# Selected crystals that contain zirconium and their calculated band gap, effective electron mass, mean nearest-neighbour distance and density

Listed below are 9 crystals that contain zirconium together with their band gap, effective electron mass, mean nearest-neighbour distance and density. These quantities were computed with optB88-vdW, and the calculations were run in SIESTA.

```
crystal,structure,band gap (eV),electron mass (mₑ),mean nearest-neighbour distance (Å),density (g/cm³)
ZrTiSe3S3,Pm,0.42,0.502,2.44,4.4
KZr2BiO6,P4/mmm,1.96,0.462,2.23,6.1
KSrZrNbO6,F-43m,2.24,0.480,2.19,4.9
Ba2ZrTiO6,Fm-3m,2.31,0.615,2.19,6.1
Ba2ZrTiO6,P4mm,2.32,0.634,2.16,6.0
ZrSnCl6,P-31m,2.36,2.018,2.54,2.9
ZrGeCl6,P-31m,2.46,2.146,2.52,2.8
BaZrO3,cubic perovskite,3.09,0.498,2.29,6.1
ZrO2,C2/m,4.28,2.169,2.02,4.5
```

A larger band gap is, for the most part, accompanied by a larger effective electron mass. A counterexample is provided by BaZrO3 and Ba2ZrTiO6 (P4mm). With a band gap of 3.09 eV, BaZrO3 exceeds the 2.32 eV of Ba2ZrTiO6 (P4mm) in this respect, yet its effective electron mass is smaller: 0.498 mₑ, as opposed to 0.634 mₑ for Ba2ZrTiO6 (P4mm). In the comparison of KSrZrNbO6 with ZrTiSe3S3, the expected relation is again not observed: KSrZrNbO6 shows the larger band gap (2.24 eV versus 0.42 eV), and yet its effective electron mass of 0.480 mₑ is smaller than the value of 0.502 mₑ for ZrTiSe3S3. Of all the entries, ZrO2 shows the largest effective electron mass (2.169 mₑ), while KZr2BiO6 shows the smallest effective electron mass (0.462 mₑ). Taken as a group, the 6 crystals that contain oxygen reach a mean effective electron mass of 0.810 mₑ. The mean for the rest of the table is 1.555 mₑ. The crystals Ba2ZrTiO6 (P4mm) and ZrSnCl6 are almost equal in band gap (2.32 eV and 2.36 eV) but distinctly different in effective electron mass (0.634 mₑ and 2.018 mₑ).